Crystals of space group P6_3/mmc, calculated density and volume per atom

Below are the density and volume per atom of 12 crystals of space group P6_3/mmc. The values come from CHGNet 0.3.0 calculations done in the chgnet package, not from measurement. The mean atomic mass is not a result of the calculations. It follows directly from the formula.

```
crystal  density (g/cm³)  mean atomic mass (u)  volume per atom (Å³)
Sr                   2.7                  87.6                 54.84
NaS                  2.0                  27.5                 23.12
Sc2Al                3.0                  39.0                 21.24
Mg3Al                2.0                  25.0                 20.82
MgAl3                2.5                  26.3                 17.80
Nb2InC               8.0                  78.2                 16.23
InCuO2               6.2                  52.6                 14.14
VPtSi               10.8                  91.4                 14.02
TaMn2               12.3                  96.9                 13.11
GaFe3                8.2                  59.3                 12.08
GaCuO2               6.0                  41.3                 11.38
AlCuO2               5.0                  30.6                 10.21
```

For AlCuO2 5.0 g/cm³, GaCuO2 6.0 g/cm³, InCuO2 6.2 g/cm³, where one element moves down a group, the density rises at every step. As a rule, the density tends to be higher where the mean atomic mass is higher. Against the tendency, the density of Sr is lower than that of InCuO2 (2.7 g/cm³ against 6.2 g/cm³), even though Sr has the higher mean atomic mass (87.6 u against 52.6 u). Density is the mean atomic mass divided by the volume per atom. The atoms of Sr are heavier than those of InCuO2, yet Sr is less dense, because its volume per atom of 54.84 Å³ is larger than the 14.14 Å³ of InCuO2. The mean density is 3.1 g/cm³ among the 4 crystals that contain aluminium and 7.0 g/cm³ among all others.